Effective electron mass and band gap for a set of crystals that contain yttrium

In this exercise we work with 9 crystals that contain yttrium, whose effective electron mass and band gap were computed at the PBEsol level in GPAW. Structural relaxation was not part of these runs: it had been done before with r2SCAN. Keep in mind that the mean atomic mass follows from the formula alone.

```
crystal,structure,mean atomic mass (u),electron mass (mₑ),band gap (eV)
YAlO3,P3m1,32.78,0.4,2.7
Y2Mg3As4,P-43m,61.16,0.4,1.2
YGa2InN4,I-4,49.90,0.2,1.3
YAlGa2N4,I-4,38.92,0.3,2.0
Y2Mg3Bi4,P-43m,120.74,0.1,0.9
YAgO2,R-3m,57.19,0.6,2.4
Y2O3,P-3m1,45.16,0.8,4.1
YScInN3,C2/m,48.45,0.4,0.9
YScGa2N4,I-4,41.17,0.6,2.5
```

Of all entries, Y2O3 shows the largest effective electron mass (0.8 mₑ), while Y2Mg3Bi4 shows the smallest (0.1 mₑ). Band gap and effective electron mass tend to move together here, a larger band gap mostly coming with a larger effective electron mass. Compare YGa2InN4 with YScInN3. With 1.3 eV against 0.9 eV, YGa2InN4 has the larger band gap, and still its effective electron mass is smaller: 0.2 mₑ against 0.4 mₑ. Likewise, compare YAlO3 with YAgO2. The band gap of YAlO3 is larger (2.7 eV versus 2.4 eV), and still its effective electron mass of 0.4 mₑ is smaller than that of YAgO2, which is 0.6 mₑ. If only the 3 crystals that contain oxygen are taken, the mean effective electron mass is 0.6 mₑ. Without them it is 0.3 mₑ.